Calculations with r2SCAN in VASP gave the band gap, ionisation energy and electron affinity of 10 films that contain gallium, which are listed in the table. All crystal structures came from an earlier relaxation with PBEsol.

| crystal | crystal structure | film | band gap (eV) | ionisation energy (eV) | electron affinity (eV) |
|---|---|---|---|---|---|
| Ga5SbAs4(11-20) | R3m | 4.1 Å | 1.660 | 5.3 | 3.68 |
| Sc2GaN3(010) | Immm | 4.5 Å | 1.765 | 4.1 | 2.29 |
| GaIn4As5(11-20) | R3m | 4.2 Å | 1.816 | 5.3 | 3.53 |
| AlGaPN(11-20) | P3m1 | 8.7 Å | 1.136 | 5.2 | 4.03 |
| Ga2In3AsP4(010) | Imm2 | 6.1 Å | 0.300 | 5.1 | 4.82 |
| NbGaO4(110) | C2/m | 10.8 Å | 3.843 | 7.5 | 3.65 |
| Y2AlGaN4(010) | Cm | 7.0 Å | 1.927 | 3.7 | 1.80 |
| Al3GaS6(010) | Cm | 5.4 Å | 2.222 | 6.2 | 3.99 |
| GaSb(110) | zinc blende | 13.0 Å | 0.650 | 4.7 | 4.02 |
| AlGaInN3(100) | C2/m | 7.5 Å | 0.179 | 6.5 | 6.34 |

In most pairs of crystals, the one with the larger electron affinity had the smaller band gap. Not every pair followed it. Al3GaS6(010) had a larger electron affinity than Sc2GaN3(010) (3.99 eV against 2.29 eV), but a band gap of 2.222 eV, which was larger than the 1.765 eV of Sc2GaN3(010).

NbGaO4(110) compared with Y2AlGaN4(010) is an exception too. Although the electron affinity of NbGaO4(110) is larger (3.65 eV against 1.80 eV), its band gap is larger: 3.843 eV against 1.927 eV. Although Al3GaS6(010) and GaSb(110) were close in electron affinity, at 3.99 eV and 4.02 eV, their band gaps of 2.222 eV and 0.650 eV were clearly apart.